**Calculated effective hole masses of crystals that contain antimony**

The table lists the effective hole masses of 8 crystals that contain antimony, calculated with PBE+D3 in GPAW 26.7.0. All calculations use structures relaxed earlier with PBE+D3(BJ). No calculation lies behind the mean atomic mass. The formula fixes it.

| crystal | mean atomic mass (u) | hole mass (mₑ) |
|---|---|---|
| Al2SbBr (Cm) | 64 | 0.748 |
| Ga2SbBr (Cm) | 85 | 0.720 |
| BiSbTeSe2 (R3m) | 123 | 0.124 |
| In2SbBr (Cm) | 108 | 0.508 |
| Sb2Te3 (Pnma) | 125 | 0.974 |
| Bi4Sb4Te5Se6S (Pm) | 123 | 0.168 |
| Bi2Sb2TeS5 (Cm) | 95 | 0.402 |
| BiSbI6 (R3) | 137 | 1.337 |

Effective hole mass ranges from 0.124 mₑ for BiSbTeSe2 to 1.337 mₑ for BiSbI6. Here mean atomic mass and effective hole mass vary without a clear connection. The 4 crystals that contain tellurium have a mean effective hole mass of 0.417 mₑ, the others one of 0.828 mₑ. These results say nothing about whether all the crystals can be made, and some are purely hypothetical.